PBEsol calculations in GPAW 26.7.0 gave the maximum atomic spin moment and degree of spin polarisation near the Fermi level listed here for 19 crystals of four elements.

| crystal | max. spin moment of an atom (μB) | degree of spin polarisation (%) |
|---|---|---|
| MnGaSe2Br (P2/m) | 4.1 | 20.4 |
| Ti2MnCrO6 (R3) | 4.1 | 91.4 |
| MnAg2GeTe4 (I-42m) | 3.8 | 25.8 |
| MnCoNi3Pt3 (P4mm) | 3.3 | 47.8 |
| MgMn2GaNi4 (R-3m) | 3.2 | 34.4 |
| Fe3NiPt3Ir (P2/m) | 2.9 | 24.4 |
| Sr2NbFeO6 (P4/mmm) | 2.8 | 40.6 |
| FeCoPt2B2 (Fmm2) | 2.3 | 41.2 |
| FeCu2MoSb2 (P4mm) | 2.1 | 47.8 |
| FeNiBi2O6 (R3) | 2.0 | 97.4 |
| InCoNi2Bi (P3m1) | 1.4 | 63.9 |
| ZrRuPb2O6 (I4mm) | 1.4 | 78.2 |
| CoCu2Ag3Sn2 (R3m) | 1.3 | 50.5 |
| AlNiBi2O6 (R3) | 0.8 | 99.7 |
| VMnAl2B2 (Amm2) | 0.8 | 32.5 |
| CoNi2Ir3Si3 (P3m1) | 0.6 | 7.7 |
| RuPbTeO3 (Amm2) | 0.6 | 0.7 |
| Y2CoNiO6 (P4mm) | 0.3 | 42.0 |
| Co3Si2SeS (R3m) | 0.1 | 6.1 |

The maximum atomic spin moment does not follow the degree of spin polarisation near the Fermi level in any clear way here. FeCoPt2B2 and Y2CoNiO6 almost match in degree of spin polarisation near the Fermi level (41.2 % against 42.0 %). Their maximum atomic spin moments, 2.3 μB and 0.3 μB, do not.